The table lists the distance to the site's neighbours and change in volume per atom of 10 point defects in crystals that contain tantalum, calculated with CHGNet 0.3.0 in the chgnet package.

| crystal | crystal structure | defect | mean distance to neighbours (Å) | change in volume (%) |
|---|---|---|---|---|
| TiTaC2 | R-3m | 25% S | 2.6328 | 11.21 |
| TaMnAlRu | F-43m | 25% Cu | 2.6637 | 0.44 |
| Ta3CN2 | Amm2 | 16.7% Bi | 2.4632 | 5.64 |
| YTaO4 | C2/c | Zr-doped, cell of 24 atoms | 2.2797 | −2.58 |
| LiTaO3 | R3c | W-doped, cell of 40 atoms | 2.0102 | −0.38 |
| TaNbRu2 | P4/mmm | 12.5% W, −0.8% biaxial strain in the (001) plane | 2.7402 | −0.19 |
| TaNbMo2C2 | P3m1 | 8.33% N | 2.1553 | −0.11 |
| Ti2Ta2NbC5 | R3m | 5% P | 2.4409 | 2.15 |
| ScTaPb2O6 | Pmm2 | 16.7% Cl | 2.9582 | 30.85 |
| CaTa4O11 | P6_322 | V-doped, cell of 32 atoms | 1.9476 | −1.09 |

Crystals with a larger change in volume per atom tend to have a larger distance to the site's neighbours. Counter to this, Ta3CN2 with 16.7% Bi combines a larger change in volume per atom than TaNbRu2 with 12.5% W (5.64 % against −0.19 %) with a smaller distance to the site's neighbours (2.4632 Å against 2.7402 Å). Of the crystals listed, ScTaPb2O6 with 16.7% Cl has the largest change in volume per atom (30.85 %) and Zr-doped YTaO4 the smallest (−2.58 %).